**Surface energy and mean nearest-neighbour distance of films with (11-20) faces from calculation**

Using PET-OMAD-S in UPET 0.3.1, we calculated the surface energy and mean nearest-neighbour distance of 16 films with (11-20) faces, which the table below summarizes.

| crystal | crystal structure | film | surface energy (J/m²) | mean nearest-neighbour distance (Å) |
|---|---|---|---|---|
| Zr(11-20) | hcp | 9.7 Å | 1.785 | 3.038 |
| Li4Ag2PbBi(11-20) | R3m | 7.1 Å | 0.518 | 2.724 |
| In2SbAs(11-20) | R3m | 8.9 Å | 0.427 | 2.678 |
| YZn4Au(11-20) | P6/mmm | 6.6 Å | 1.133 | 2.641 |
| PtRh(11-20) | R-3m | 9.5 Å | 2.413 | 2.629 |
| Ge3TeSeS(11-20) | P3m1 | 7.9 Å | 0.256 | 2.554 |
| Ga2SbAs(11-20) | R3m | 8.5 Å | 0.519 | 2.495 |
| TaS(11-20) | WC type | 4.9 Å | 1.243 | 2.459 |
| AlGa2As2P(11-20) | P3m1 | 7.9 Å | 0.744 | 2.385 |
| Zn3Hg2SeS4(11-20) | R3m | 5.9 Å | 0.329 | 2.322 |
| LiCuBrCl(11-20) | P3m1 | 3.9 Å | 0.125 | 2.268 |
| Si2Ge5C(11-20) | P3m1 | 3.8 Å | 0.782 | 2.159 |
| Al2B3As5(11-20) | R3m | 7.2 Å | 0.733 | 2.123 |
| SnGeSiC(11-20) | P3m1 | 3.8 Å | 0.918 | 1.996 |
| ScAlN2(11-20) | P3m1 | 10.0 Å | 1.490 | 1.904 |
| B2CS(11-20) | R3m | 8.7 Å | 1.190 | 1.642 |

In this table, the surface energy and the mean nearest-neighbour distance vary largely independently of each other.